What follows is a table of 11 point defects in crystals that contain titanium with their defect formation energy, density of states near the Fermi level and outward shift of the neighbours, each value calculated with PBE in Quantum ESPRESSO 7.5.

| crystal | crystal structure | defect | defect formation energy (eV) | DOS within 0.4 eV of the Fermi level (states/eV per atom) | mean outward shift of neighbours (Å) |
|---|---|---|---|---|---|
| Ti2CN | R-3m | Ti vacancy (next to 3 C and 3 N), cell of 31 atoms | 5.793 | 0.26 | 0.069 |
| HfTiCN | R3m | Hf-on-Ti antisite, cell of 28 atoms | -0.109 | 0.29 | 0.038 |
| TiNbSi4 | Amm2 | Nb vacancy, cell of 29 atoms | 1.710 | 0.32 | -0.118 |
| Ti4AlInC2 | P-6m2 | Al-on-Ti antisite (site 1 of 2), cell of 32 atoms | 1.863 | 0.40 | 0.025 |
| ZrTiN2 | P4/mmm | Ti vacancy, cell of 31 atoms | 2.551 | 0.41 | 0.125 |
| ZrTiVN3 | P3m1 | Zr-on-V antisite, cell of 24 atoms | -1.176 | 0.47 | 0.070 |
| Sr2TiRuO6 | P4/mmm | O vacancy (next to 2 Ru), cell of 29 atoms | 4.001 | 0.52 | -0.112 |
| Ti2N | I4_1/amd | N vacancy, cell of 29 atoms | 0.487 | 0.61 | 0.022 |
| Ti2NbAl5 | Pmm2 | Al vacancy (site 5 of 5), −3% biaxial strain in the (100) plane, cell of 31 atoms | 2.180 | 0.62 | -0.020 |
| ZrTi2O | Cmmm | Zr vacancy (4-fold site), cell of 31 atoms | 3.018 | 0.83 | 0.075 |
| Ti | hcp | Ti vacancy, cell of 35 atoms | 2.100 | 1.30 | -0.014 |

- Between the density of states near the Fermi level and the outward shift of the neighbours I can see no clear relation in this table.
- The mean outward shift of the neighbours is 0.090 Å for the 3 crystals that contain zirconium and -0.014 Å for all the others.
- The outward shift of the neighbours ranges from -0.118 Å for the Nb vacancy in TiNbSi4 up to 0.125 Å for the Ti vacancy in ZrTiN2.